Computed density and mean nearest-neighbour distance for crystals of space group Imm2 that contain platinum

The following table gives the density and mean nearest-neighbour distance of 13 crystals of space group Imm2 that contain platinum, as calculated with PET-OMat-S in UPET. Unlike the other columns, the mean atomic mass was derived from the formula of each crystal rather than calculated.

```json
[
  {"crystal": "Fe3PtB4", "density (g/cm³)": 9.6, "mean atomic mass (u)": 50.73, "mean nearest-neighbour distance (Å)": 1.9891},
  {"crystal": "CoNiPtSi6", "density (g/cm³)": 6.3, "mean atomic mass (u)": 53.47, "mean nearest-neighbour distance (Å)": 2.3471},
  {"crystal": "NiPtRuSi6", "density (g/cm³)": 6.5, "mean atomic mass (u)": 58.15, "mean nearest-neighbour distance (Å)": 2.3916},
  {"crystal": "NiPdPtSi6", "density (g/cm³)": 6.4, "mean atomic mass (u)": 58.74, "mean nearest-neighbour distance (Å)": 2.4019},
  {"crystal": "Pt7Si4", "density (g/cm³)": 14.9, "mean atomic mass (u)": 134.35, "mean nearest-neighbour distance (Å)": 2.4472},
  {"crystal": "Al2CoPt2", "density (g/cm³)": 11.8, "mean atomic mass (u)": 100.61, "mean nearest-neighbour distance (Å)": 2.4956},
  {"crystal": "Al6Co2NiPtRh2", "density (g/cm³)": 7.9, "mean atomic mass (u)": 61.61, "mean nearest-neighbour distance (Å)": 2.5139},
  {"crystal": "FeCoNiPt", "density (g/cm³)": 12.4, "mean atomic mass (u)": 92.14, "mean nearest-neighbour distance (Å)": 2.5444},
  {"crystal": "PtGe2Te2Se", "density (g/cm³)": 7.1, "mean atomic mass (u)": 112.42, "mean nearest-neighbour distance (Å)": 2.5969},
  {"crystal": "VNiPt", "density (g/cm³)": 12.9, "mean atomic mass (u)": 101.57, "mean nearest-neighbour distance (Å)": 2.5990},
  {"crystal": "NiPtW", "density (g/cm³)": 17.3, "mean atomic mass (u)": 145.87, "mean nearest-neighbour distance (Å)": 2.6556},
  {"crystal": "MnPtTe2", "density (g/cm³)": 9.4, "mean atomic mass (u)": 126.30, "mean nearest-neighbour distance (Å)": 2.7957},
  {"crystal": "Lu3NiPt2Bi3", "density (g/cm³)": 12.4, "mean atomic mass (u)": 177.86, "mean nearest-neighbour distance (Å)": 2.8079}
]
```

Crystals with a higher mean atomic mass generally also had a higher density. This did not hold for MnPtTe2 and FeCoNiPt. The mean atomic mass of MnPtTe2, 126.30 u, exceeded that of FeCoNiPt, 92.14 u, but the density of MnPtTe2 was lower, at 9.4 g/cm³ against 12.4 g/cm³. The density difference between MnPtTe2 and FeCoNiPt arose from the space per atom: the atoms of MnPtTe2 occupied 22.310 Å³ and those of FeCoNiPt 12.373 Å³, which more than offset the greater mean atomic mass of MnPtTe2. The density was highest for NiPtW, at 17.3 g/cm³, and lowest for CoNiPtSi6, at 6.3 g/cm³.